**Crystals that contain selenium: bulk modulus and elastic constant C33**

The bulk modulus and elastic constant C33 listed here for 11 crystals that contain selenium are calculated values. We obtained them with SevenNet-l3i5 in SevenNet.

| crystal | structure | bulk modulus (GPa) | C33 (GPa) |
|---|---|---|---|
| AlInCu2Se4 | P-3m1 | 51.6 | 183.8 |
| Zn3TeSeS | P3m1 | 52.5 | 102.1 |
| ZnCd2Se3 | I-4m2 | 48.2 | 62.0 |
| ZnHgTeSe | P3m1 | 39.9 | 72.0 |
| ScAlSe3 | P6_3/mmc | 62.9 | 82.8 |
| MgCd2Se2S | I-4m2 | 47.6 | 60.0 |
| Cd4TeSe3 | P3m1 | 40.2 | 66.7 |
| Nd2Ti2SeO5 | P4/mmm | 130.5 | 174.7 |
| GaIn2Te2Se | P3m1 | 42.6 | 58.5 |
| Zn4Te3Se | P3m1 | 46.3 | 88.2 |
| LiSiBSe4 | I-4 | 30.0 | 46.9 |

As a rule, the bulk modulus is higher where the elastic constant C33 is higher. This is a tendency, not a strict law. ZnHgTeSe and MgCd2Se2S go against this tendency. ZnHgTeSe has the higher elastic constant C33 of the two (72.0 GPa against 60.0 GPa), yet its bulk modulus (39.9 GPa) is lower than that of MgCd2Se2S (47.6 GPa). Nd2Ti2SeO5 has the highest bulk modulus in the table, at 130.5 GPa. The lowest bulk modulus belongs to LiSiBSe4, at 30.0 GPa.